We report the band gap, mean nearest-neighbour distance and formation energy of 15 crystals that contain chlorine. The values were obtained from PBEsol calculations in VASP.

\begin{tabular}{lrrr}
\hline
crystal & band gap (eV) & mean nearest-neighbour distance (Å) & formation energy (eV/atom) \\
\hline
BaMgAsCl (P4/nmm) & 0.000 & 2.69 & -1.290 \\
Cs2LiInCl4 (P4mm) & 2.903 & 2.86 & -1.644 \\
SnPbNCl (R3m) & 0.000 & 2.60 & -0.096 \\
CsInCl2 (Cmcm) & 1.424 & 3.10 & -1.350 \\
Cs2SnPbCl6 (P4/m) & 1.317 & 2.94 & -1.519 \\
K3Sb2Cl9 (P321) & 2.317 & 2.71 & -1.397 \\
Eu4Cl5F3 (P-43m) & 0.602 & 2.78 & -2.794 \\
Pd2Sb2PCl (P2\_1) & 0.000 & 2.49 & -0.383 \\
BaHCl (P6\_3/mmc) & 2.911 & 2.77 & -1.606 \\
Rb2SnPbCl6 (P4/m) & 1.465 & 2.91 & -1.479 \\
K3ScCl6 (Fm-3m) & 4.082 & 2.77 & -2.044 \\
Li2ZnCl4 (spinel) & 4.200 & 2.35 & -1.571 \\
Cs2ScAgCl6 (P-3m1) & 2.762 & 2.74 & -1.846 \\
Cs2SnPCl (P-6m2) & 0.000 & 3.10 & -0.765 \\
CsRbZrCl6 (F-43m) & 3.591 & 2.72 & -2.043 \\
\hline
\end{tabular}

Crystals with a higher formation energy tend to have a smaller band gap. The tendency does not hold for Li2ZnCl4 and Eu4Cl5F3. Although Li2ZnCl4 has a higher formation energy, -1.571 eV/atom compared with -2.794 eV/atom, its band gap of 4.200 eV is larger than the 0.602 eV of Eu4Cl5F3.

SnPbNCl shows the highest formation energy, -0.096 eV/atom. At the other end, Eu4Cl5F3 has the lowest formation energy, -2.794 eV/atom. Averaged over the 4 crystals that contain tin, the formation energy is -0.965 eV/atom, against -1.633 eV/atom for the rest.